Using UPET with PET-OMat-S, we calculated the maximum zone-centre phonon frequency without LO shift and transverse speed of sound for 8 crystals that contain selenium. The table shows what came out.

| crystal | max. phonon at Γ, no LO shift (cm⁻¹) | transverse speed of sound (km/s) |
|---|---|---|
| Zn5Te4Se (R3m) | 209.8 | 1.975 |
| Mg3ZnSe4 (Pm-3m) | 212.4 | 2.916 |
| Cd2Hg2Te2SeS (Pmm2) | 238.9 | 1.458 |
| Hg3SeS2 (P31m) | 248.0 | 1.439 |
| Cd3HgSeS3 (P3m1) | 272.5 | 1.748 |
| Cd4Hg2SeS5 (P3m1) | 277.6 | 1.735 |
| TiSn3Se2S6 (C2) | 324.5 | 2.319 |
| Al4SeS3 (Pm) | 463.6 | 2.718 |

For these crystals, the maximum zone-centre phonon frequency without LO shift and the transverse speed of sound seem to vary independently of each other. With maximum zone-centre phonon frequencies without LO shift of 209.8 cm⁻¹ and 212.4 cm⁻¹, Zn5Te4Se and Mg3ZnSe4 are nearly alike in this respect, yet the transverse speed of sound of Zn5Te4Se is 1.975 km/s and that of Mg3ZnSe4 is 2.916 km/s. The highest maximum zone-centre phonon frequency without LO shift belongs to Al4SeS3 (463.6 cm⁻¹). The lowest maximum zone-centre phonon frequency without LO shift belongs to Zn5Te4Se (209.8 cm⁻¹).